### Surface energy and mean nearest-neighbour distance in a set of films with (11-20) faces that contain mercury

Listed here are 13 films with (11-20) faces that contain mercury together with their surface energy and mean nearest-neighbour distance. The values come from SevenNet-0 calculations run in SevenNet.

```json
[
  {"crystal": "CdHg(11-20)", "crystal structure": "R-3m", "film": "14.2 Å", "surface energy (J/m²)": 0.20, "mean nearest-neighbour distance (Å)": 3.037},
  {"crystal": "GaHg2PtPb2(11-20)", "crystal structure": "R-3m", "film": "7.1 Å", "surface energy (J/m²)": 0.36, "mean nearest-neighbour distance (Å)": 2.808},
  {"crystal": "MgHgTeSe(11-20)", "crystal structure": "R3m", "film": "8.9 Å", "surface energy (J/m²)": 0.20, "mean nearest-neighbour distance (Å)": 2.666},
  {"crystal": "MgHgSe2(11-20)", "crystal structure": "R3m", "film": "10.7 Å", "surface energy (J/m²)": 0.30, "mean nearest-neighbour distance (Å)": 2.591},
  {"crystal": "CdHgSeS(11-20)", "crystal structure": "R3m", "film": "6.5 Å", "surface energy (J/m²)": 0.24, "mean nearest-neighbour distance (Å)": 2.557},
  {"crystal": "CdHgS2(11-20)", "crystal structure": "P3m1", "film": "8.4 Å", "surface energy (J/m²)": 0.21, "mean nearest-neighbour distance (Å)": 2.509},
  {"crystal": "Zn3CdHgS5(11-20)", "crystal structure": "R3m", "film": "7.8 Å", "surface energy (J/m²)": 0.30, "mean nearest-neighbour distance (Å)": 2.370},
  {"crystal": "ZnHgS2(11-20)", "crystal structure": "P3m1", "film": "5.9 Å", "surface energy (J/m²)": 0.21, "mean nearest-neighbour distance (Å)": 2.361},
  {"crystal": "Zn4HgS5(11-20)", "crystal structure": "R3m", "film": "3.8 Å", "surface energy (J/m²)": 0.26, "mean nearest-neighbour distance (Å)": 2.299},
  {"crystal": "HgSnCO(11-20)", "crystal structure": "R3m", "film": "10.9 Å", "surface energy (J/m²)": 0.61, "mean nearest-neighbour distance (Å)": 2.088},
  {"crystal": "ZnCd2HgO4(11-20)", "crystal structure": "P3m1", "film": "3.5 Å", "surface energy (J/m²)": 0.31, "mean nearest-neighbour distance (Å)": 2.061},
  {"crystal": "ScGaHgO4(11-20)", "crystal structure": "R3m", "film": "5.0 Å", "surface energy (J/m²)": 0.44, "mean nearest-neighbour distance (Å)": 1.898},
  {"crystal": "TiHgN2(11-20)", "crystal structure": "P3m1", "film": "5.1 Å", "surface energy (J/m²)": 0.71, "mean nearest-neighbour distance (Å)": 1.882}
]
```

- Among these crystals, CdHg(11-20) has the largest mean nearest-neighbour distance (3.037 Å) and TiHgN2(11-20) the smallest (1.882 Å).
- On the whole, the surface energy and the mean nearest-neighbour distance move in opposite directions: a higher surface energy mostly goes with a smaller mean nearest-neighbour distance.
- Compare GaHg2PtPb2(11-20) with ZnHgS2(11-20): the surface energy is 0.36 J/m² for GaHg2PtPb2(11-20) and 0.21 J/m² for ZnHgS2(11-20), so GaHg2PtPb2(11-20) has the higher surface energy. Its mean nearest-neighbour distance, however, is larger, 2.808 Å against 2.361 Å.